We calculated the band gaps of 16 crystals of four elements with HSEsol, running the calculations in VASP 6.6.1. The table gathers the results. The geometry of each crystal comes from an earlier relaxation with PBEsol, a separate method. Note the difference in origin: the mean atomic mass follows from the formula, not from the calculations.

| crystal | band gap (eV) | mean atomic mass (u) |
|---|---|---|
| AlBSbAs (P3m1) | 0.0 | 59 |
| SrZr2PbO6 (Amm2) | 4.4 | 57 |
| Li2CdSnS4 (Pmn2_1) | 3.0 | 47 |
| Sc2AlInO6 (R3) | 5.2 | 33 |
| La2SiGeO7 (Cm) | 5.9 | 45 |
| ScAlGa2O6 (R3) | 5.7 | 31 |
| SbAsTe2S (R3m) | 0.0 | 97 |
| AgAsPI (Pmm2) | 0.0 | 85 |
| Ca4SbPO (I4mm) | 1.9 | 47 |
| AlInSbP (Pmm2) | 0.9 | 74 |
| HfBN2Cl (I-4m2) | 4.1 | 51 |
| BaSrTi2O6 (Pmm2) | 3.2 | 42 |
| GeSnTe2S2 (C2) | 1.1 | 85 |
| TaTlCu2S4 (Ama2) | 2.6 | 80 |
| Ba2LaNbO6 (Fm-3m) | 4.5 | 60 |
| La2LuScO6 (Pm) | 4.8 | 59 |

As a rough rule, crystals with a larger band gap tend to have a lower mean atomic mass. Ba2LaNbO6 and Ca4SbPO run against this tendency. Ba2LaNbO6 has the larger band gap of the two (4.5 eV and 1.9 eV), while its mean atomic mass is higher (60 u and 47 u). A mean band gap of 0.0 eV for the 3 crystals that contain arsenic stands against 3.6 eV for all the others. Keep in mind that such calculations cannot show whether every one of these crystals can be made, and some are known only on paper.